**Worked example: mean nearest-neighbour distance and density for crystals that contain tin**

Each row of the table is one of 12 crystals that contain tin. The columns give mean nearest-neighbour distance and density, calculated with PBE and the program VASP 6.6.1.

```
crystal       structure  mean nearest-neighbour distance (Å)  density (g/cm³)
Ni6Sn2P           P-62m                                 2.34             8.48
Zn4Si2GeSnN8         P1                                 1.86             5.54
GeSnS2O2           Cmmm                                 2.15             4.99
Ba2RuSnO6         Fm-3m                                 2.22             6.96
Ta6SnSb            Pm-3                                 2.73            14.70
SiGe2Sn3           Imm2                                 2.63             4.98
Cu2AgPd3Sn2          Pm                                 2.75            10.04
GeSn3C2          Cmc2_1                                 2.29             6.21
GeSn3O8            P2/m                                 2.01             6.48
MgSnTeC             R3m                                 2.35             5.01
SiSn2Pb             R3m                                 2.72             5.78
Li4SiSnP4          Amm2                                 2.41             2.67
```

Plotting the density against the mean nearest-neighbour distance would give a scattered picture. In this table the two show no clear connection.